# Computed maximum shift of a host atom, outward shift of the neighbours and defect formation energy of selected point defects in crystals that contain yttrium

We computed the maximum shift of a host atom, outward shift of the neighbours and defect formation energy of 8 point defects in crystals that contain yttrium with PET-OMat-S in UPET 0.3.1. The values are listed below.

```
crystal	crystal structure	defect	max. shift of a host atom (Å)	mean outward shift of neighbours (Å)	defect formation energy (eV)
YS	rock salt	S vacancy, cell of 31 atoms	0.0	0.02	0.04
YNbB4	Pmmm	Nb vacancy, cell of 23 atoms	0.1	0.02	4.47
Y2Mg	R32	Mg-on-Y antisite (next to 6 Mg and 6 Y), cell of 24 atoms	0.1	-0.02	0.05
YNbBe2Si2	P-3m1	Be-on-Si antisite, cell of 24 atoms	0.1	-0.06	1.04
YScTa2O8	P2	Sc-on-Ta antisite (site 2 of 2), cell of 24 atoms	0.1	0.09	3.97
YNi2B2C	I4/mmm	B-on-Ni antisite, cell of 30 atoms	0.2	-0.14	1.56
YMgAuPb	I-4m2	Mg-on-Pb antisite, −1% biaxial strain in the (001) plane, cell of 32 atoms	0.2	-0.01	0.25
YB2	P6/mmm	B vacancy, −1% biaxial strain in the (0001) plane, cell of 35 atoms	0.3	0.27	1.50
```

No clear trend links the defect formation energy to the outward shift of the neighbours in this table. Among the crystals in the table, the B vacancy in YB2 has the largest outward shift of the neighbours (0.27 Å) and the B-on-Ni antisite in YNi2B2C has the smallest outward shift of the neighbours (-0.14 Å).

The energies listed are for neutral defects, where atoms are exchanged with the pure elements.